## Status of the shear modulus and elastic constant C13 calculations for crystals that contain nitrogen

In this round I calculated shear modulus and elastic constant C13 for 13 crystals that contain nitrogen using UPET with PET-OMAD-S, and I list the values here.

| crystal | shear modulus (GPa) | C13 (GPa) |
|---|---|---|
| Hf2SN (P4/mmm) | 89.8 | 62.00 |
| WMo3N4 (P-3m1) | 180.9 | 241.55 |
| Al4Ga2As5N (P3m1) | 23.1 | 39.99 |
| Hf2NbCN2 (I4mm) | 157.5 | 107.25 |
| CaZrPN (R3m) | 67.3 | 76.29 |
| NbAuN2 (R-3m) | 56.0 | 154.42 |
| Al5InP3N3 (P3m1) | 45.0 | 75.27 |
| Al6PN5 (P3m1) | 86.0 | 99.90 |
| Ge2SnN4 (R3m) | 133.8 | 83.24 |
| ZrMoN2 (P3m1) | 154.3 | 204.09 |
| B7PN6 (I-4m2) | 308.5 | 184.33 |
| Zr3Hf2NbN6 (P3m1) | 144.2 | 136.78 |
| TiTaN2 (P-6m2) | 176.4 | 135.50 |

Broadly, a crystal with a higher elastic constant C13 also has a higher shear modulus in these results. I note an exception in NbAuN2 compared with Ge2SnN4: its elastic constant C13 is higher (154.42 GPa versus 83.24 GPa), while its shear modulus is lower (56.0 GPa versus 133.8 GPa). The same kind of exception appears for CaZrPN and Hf2SN. With 76.29 GPa, the elastic constant C13 of CaZrPN is higher than the 62.00 GPa of Hf2SN, yet the shear modulus of CaZrPN, 67.3 GPa, is lower than that of Hf2SN, 89.8 GPa.